Overview of substitution energy and change in volume per atom in hafnium-doped crystals

All 10 hafnium-doped crystals in the table were calculated in VASP with r2SCAN+D3(BJ), and the substitution energy and change in volume per atom given are the resulting values.

| crystal | crystal structure | defect | substitution energy (eV) | change in volume (%) |
|---|---|---|---|---|
| TiS3 | P2_1/m | Hf-doped, cell of 32 atoms | -0.912 | 1.425 |
| BiSBr | Pnma | Hf-doped, cell of 24 atoms | -1.843 | -1.402 |
| ZrTiSeS3 | P3m1 | Hf-doped, cell of 24 atoms | -0.116 | -0.271 |
| Ta2Se | P4/nmm | Hf-doped, cell of 24 atoms | -1.209 | 0.573 |
| ZrTiTeSe3 | Pm | Hf-doped, cell of 24 atoms | -0.769 | 1.902 |
| ZrTe2 | CdI2 type | Hf-doped, cell of 27 atoms | 0.229 | -0.037 |
| ZrMoS4 | R3m | Hf-doped, cell of 24 atoms | -0.098 | -0.226 |
| ZrPt2Se6 | P-3m1 | Hf-doped, cell of 36 atoms | 0.049 | 0.117 |
| ScAgP2S6 | P-31c | Hf-doped, cell of 40 atoms | 1.863 | -0.222 |
| ZrCl3 | P6_3/mcm | Hf-doped, cell of 24 atoms | 0.230 | -0.460 |

There is no clear trend linking the substitution energy to the change in volume per atom in this set. The change in volume per atom is largest for Hf-doped ZrTiTeSe3 and smallest for Hf-doped BiSBr, at 1.902 % and -1.402 % respectively. Of the crystals in the table, 3 contain titanium. Their mean change in volume per atom is 1.019 %, while that of the others is -0.237 %. Defect energies here are for neutral defects, with atoms exchanged with the pure elements.